Mean nearest-neighbour distance and band gap of crystals of space group Fd-3m that contain silicon

This page collects 9 crystals of space group Fd-3m that contain silicon together with their mean nearest-neighbour distance and band gap, which we calculated with PBEsol using GPAW 26.7.0.

```
crystal   mean nearest-neighbour distance (Å)  band gap (eV)
Ti2Si                                    2.48           0.00
SiSe2                                    2.30           0.00
SiS2                                     2.11           0.00
Si2C                                     2.04           0.00
Si2Bi2O7                                 1.94           2.57
Lu2Si2O7                                 1.89           5.06
Sc2Si2O7                                 1.85           3.83
Si3N4                                    1.81           3.27
SiO2                                     1.62           5.43
```

For the 4 crystals that contain oxygen, the band gap averages 4.22 eV, whereas the other crystals come to 0.65 eV on average. Sorting the table by band gap shows the mean nearest-neighbour distance mostly falling, so crystals with a larger band gap usually have a smaller mean nearest-neighbour distance. Lu2Si2O7 and Si3N4 break the pattern: Lu2Si2O7 has the larger band gap of the two (5.06 eV versus 3.27 eV), and still its mean nearest-neighbour distance (1.89 Å) is larger than that of Si3N4 (1.81 Å).